Worked example: surface energy, mean nearest-neighbour distance and minimum direct gap of films with (110) faces that contain sulfur

Here 15 films with (110) faces that contain sulfur are set out with their surface energy, mean nearest-neighbour distance and minimum direct gap. None of these figures is measured: each was computed with r2SCAN in VASP 6.6.1.

<table>
<tr><th>crystal</th><th>crystal structure</th><th>film</th><th>surface energy (J/m²)</th><th>mean nearest-neighbour distance (Å)</th><th>minimum direct gap (eV)</th></tr>
<tr><td>SrS(110)</td><td>rock salt</td><td>12.7 Å</td><td>0.92</td><td>2.934</td><td>2.7</td></tr>
<tr><td>AgGaS2(110)</td><td>I-42d</td><td>4.1 Å</td><td>0.39</td><td>2.267</td><td>3.1</td></tr>
<tr><td>AlCuS2(110)</td><td>I-42d</td><td>5.6 Å</td><td>0.61</td><td>2.214</td><td>1.6</td></tr>
<tr><td>ZnS(110)</td><td>zinc blende</td><td>7.6 Å</td><td>0.54</td><td>2.272</td><td>3.0</td></tr>
<tr><td>Ga2SeS(110)</td><td>Pmn2_1</td><td>10.4 Å</td><td>0.52</td><td>2.330</td><td>1.8</td></tr>
<tr><td>LaSO(110)</td><td>Cmce</td><td>13.4 Å</td><td>0.97</td><td>2.231</td><td>2.2</td></tr>
<tr><td>CdS(110)</td><td>zinc blende</td><td>6.2 Å</td><td>0.49</td><td>2.490</td><td>2.2</td></tr>
<tr><td>GaCuS2(110)</td><td>I-42d</td><td>7.5 Å</td><td>0.55</td><td>2.231</td><td>1.8</td></tr>
<tr><td>Sr2SeS(110)</td><td>P4/mmm</td><td>6.2 Å</td><td>0.42</td><td>3.005</td><td>3.1</td></tr>
<tr><td>BeS(110)</td><td>zinc blende</td><td>20.7 Å</td><td>0.70</td><td>2.087</td><td>3.8</td></tr>
<tr><td>Cd3SeS2(110)</td><td>Cmc2_1</td><td>6.3 Å</td><td>0.41</td><td>2.511</td><td>2.4</td></tr>
<tr><td>Ba2S3(110)</td><td>I4_1md</td><td>6.2 Å</td><td>0.53</td><td>2.659</td><td>2.0</td></tr>
<tr><td>SnS2(110)</td><td>I-42d</td><td>11.7 Å</td><td>0.60</td><td>2.361</td><td>1.9</td></tr>
<tr><td>Zn2CdS3(110)</td><td>Cmc2_1</td><td>17.5 Å</td><td>0.47</td><td>2.342</td><td>2.5</td></tr>
<tr><td>Li2S(110)</td><td>antifluorite</td><td>8.1 Å</td><td>0.60</td><td>2.394</td><td>4.2</td></tr>
</table>

At one end of the range of minimum direct gaps stands Li2S(110), with 4.2 eV. At the other end is AlCuS2(110), with 1.6 eV. Setting the minimum direct gap against the mean nearest-neighbour distance, we find no consistent pattern in these crystals.